# Computed ionisation energy, band gap, surface energy and mean nearest-neighbour distance for a set of films that contain gallium

We calculated the ionisation energy, band gap, surface energy and mean nearest-neighbour distance of 10 films that contain gallium with PBEsol, using VASP, and the results are collected in the following table.

| crystal | crystal structure | film | ionisation energy (eV) | band gap (eV) | surface energy (J/m²) | mean nearest-neighbour distance (Å) |
|---|---|---|---|---|---|---|
| GaInCu2O4(11-20) | P-3m1 | 4.7 Å | 4.68 | 0.34 | 0.947 | 1.86 |
| Ga2InSb3(11-20) | P3m1 | 4.4 Å | 4.84 | 0.98 | 0.410 | 2.64 |
| Ga2InAs3(010) | Cmc2_1 | 7.1 Å | 4.95 | 1.02 | 0.530 | 2.45 |
| GaP(11-20) | wurtzite | 5.7 Å | 5.68 | 1.03 | 0.833 | 2.33 |
| Ga2InP3(100) | I-4m2 | 7.9 Å | 5.21 | 1.03 | 0.775 | 2.37 |
| GaIn2P3(100) | Imm2 | 8.1 Å | 5.26 | 1.24 | 0.705 | 2.41 |
| GaN(110) | zinc blende | 4.8 Å | 5.62 | 1.29 | 2.022 | 1.87 |
| AlGa3InAs5(010) | Imm2 | 4.1 Å | 5.12 | 1.31 | 0.556 | 2.42 |
| GaBP2(11-20) | R3m | 3.5 Å | 5.70 | 1.51 | 0.608 | 1.98 |
| LaGaO3(001) | Pnma | 5.5 Å | 5.44 | 2.51 | 1.158 | 2.02 |

The band gap is largest for LaGaO3(001) (2.51 eV) and smallest for GaInCu2O4(11-20) (0.34 eV). Crystals with a larger band gap tend to have a higher ionisation energy as well.

An exception is AlGa3InAs5(010): its band gap (1.31 eV) is larger than that of GaP(11-20) (1.03 eV), yet its ionisation energy (5.12 eV) is lower than that of GaP(11-20) (5.68 eV). Averaged over the 6 crystals that contain indium, the band gap is 0.99 eV, and over the others 1.58 eV.